Density and volume per atom across crystals that contain gallium

The table below collects the density and volume per atom for 11 crystals that contain gallium, computed with PET-OMat-S in UPET. Some of these crystals exist only on paper, and calculations of this kind cannot tell whether all of them can be made.

| crystal | density (g/cm³) | volume per atom (Å³) |
|---|---|---|
| Al2GaBN4 (Ama2) | 4.12 | 9.59 |
| ScAlGaInN4 (Imma) | 6.07 | 10.68 |
| NbGa2Ni9 (P4/mmm) | 8.98 | 11.72 |
| AlGaIn2N4 (Fmm2) | 5.90 | 13.46 |
| VGaGeC (R3m) | 5.44 | 15.68 |
| ZnAlGa (R-3m) | 4.86 | 18.46 |
| Ga6P5N (C222) | 4.26 | 19.08 |
| Ga4As3P (R3m) | 4.81 | 23.05 |
| Ga3AlAs4 (P-4m2) | 4.68 | 23.75 |
| GaIn3P4 (R3m) | 4.46 | 25.05 |
| GaIn5Sb6 (C2/m) | 6.73 | 28.24 |

Sorting these crystals by volume per atom tells us nothing clear about their density. We get density from two numbers, the mean atomic mass and the volume per atom. Mass in u over volume in Å³, times 1.6605, is the density in g/cm³.